For 9 crystals that contain antimony, density and volume per atom were calculated with PBE in the unnamed plane-wave code and are given in the table. The mean atomic mass was not calculated but followed from the formula.

```
crystal       structure  density (g/cm³)  mean atomic mass (u)  volume per atom (Å³)
Ba2LuSbO6         Fm-3m            7.369                  66.7                 15.04
Co3NiSb3As5          Pm            7.588                  81.3                 17.79
InAg9BiSb          P3m1            9.809                 118.0                 19.98
Ga8AuSb            C222            7.064                  87.7                 20.60
AlB2Sb3            P3m1            5.230                  69.0                 21.90
Al3Ga2Sb2As3        R3m            4.377                  68.9                 26.13
In4SbAsP2            Cm            5.037                  89.7                 29.58
LaSbTe           P4/nmm            6.808                 129.4                 31.57
Ga3InSb4             Cm            5.332                 101.4                 31.57
```

A tendency showed between volume per atom and density: as one rose, the other mostly fell. Against this tendency, LaSbTe had a larger volume per atom than Al3Ga2Sb2As3 (31.57 Å³ and 26.13 Å³) but a higher density (6.808 g/cm³ and 4.377 g/cm³). The higher density of LaSbTe compared with Al3Ga2Sb2As3, despite its larger volume per atom, came from the mean atomic mass: 129.4 u for LaSbTe against 68.9 u for Al3Ga2Sb2As3. Density is mean atomic mass over volume per atom, so the heavier atoms outweighed the extra volume.